Listed here are 11 crystals that contain chlorine together with their elastic constant C44, static permittivity and shear modulus. The values were computed with PBE in VASP.

| crystal | C44 (GPa) | static relative permittivity | shear modulus (GPa) |
|---|---|---|---|
| AlCl3 (R-3c) | 38 | 13.11 | 31.1 |
| LiCl (rock salt) | 25 | 14.95 | 20.6 |
| SrCl2 (fluorite) | 8 | 8.49 | 13.2 |
| CaCl2 (fluorite) | 5 | 11.03 | 12.6 |
| Cs2AgAsCl6 (Fm-3m) | 11 | 18.16 | 9.3 |
| K2BrCl (P4/mmm) | 3 | 6.15 | 7.4 |
| Cs2Rb2BrCl3 (P4mm) | 4 | 10.39 | 6.9 |
| Rb3BrCl2 (P-6m2) | 7 | 5.85 | 6.3 |
| LiAgCl2 (P3m1) | 6 | 5.89 | 5.6 |
| CsRbTiCl6 (F-43m) | 6 | 8.46 | 4.8 |
| Cs2GaAgCl6 (P-3m1) | 1 | 7.69 | 4.1 |

In general, the shear modulus is higher where the static permittivity is higher. One departure from this concerns Cs2GaAgCl6 and Rb3BrCl2. Although the static permittivity of Cs2GaAgCl6 is higher, at 7.69 against 5.85, its shear modulus is lower, at 4.1 GPa against 6.3 GPa. Likewise, Cs2AgAsCl6 has the higher static permittivity when compared with AlCl3, with 18.16 against 13.11. Its shear modulus is nevertheless lower: 9.3 GPa for Cs2AgAsCl6 and 31.1 GPa for AlCl3. The 3 crystals that contain bromine have a mean static permittivity of 7.46. The others have a mean of 10.97.